## Table of films with (110) faces that contain vanadium with surface energy and density of states near the Fermi level

The table lists surface energy and density of states near the Fermi level for 10 films with (110) faces that contain vanadium. We compute all values with r2SCAN in the unnamed plane-wave code.

| crystal | crystal structure | film | surface energy (J/m²) | DOS within 0.2 eV of the Fermi level (states/eV per atom) |
|---|---|---|---|---|
| V(110) | bcc | 12.6 Å | 2.7 | 1.6 |
| VRh8(110) | I4/mmm | 11.3 Å | 2.5 | 1.3 |
| V8Au(110) | I4/mmm | 12.5 Å | 3.2 | 1.3 |
| VRu(110) | CsCl type | 4.2 Å | 2.4 | 1.0 |
| V2In(110) | I4/mmm | 8.9 Å | 2.0 | 1.0 |
| V3GeN(110) | Cmcm | 11.5 Å | 2.4 | 0.7 |
| TiVSi2Ge2(110) | F222 | 10.3 Å | 2.0 | 0.6 |
| TiVGe4(110) | F222 | 6.4 Å | 1.2 | 0.5 |
| VO2(110) | rutile | 9.6 Å | 0.6 | 0.4 |
| TiVC2(110) | P4/mmm | 6.3 Å | 1.4 | 0.3 |

Among these crystals, V8Au(110) shows the highest surface energy (3.2 J/m²), while VO2(110) shows the lowest (0.6 J/m²). The density of states near the Fermi level and the surface energy tend to rise together here: a higher density of states near the Fermi level usually comes with a higher surface energy. Compare V2In(110) with V3GeN(110): the density of states near the Fermi level of V2In(110) is higher (1.0 states/eV per atom against 0.7 states/eV per atom), and still its surface energy is lower, at 2.0 J/m² against 2.4 J/m². We split the table: 3 crystals contain titanium and average 1.5 J/m² for the surface energy, the remaining ones 2.3 J/m².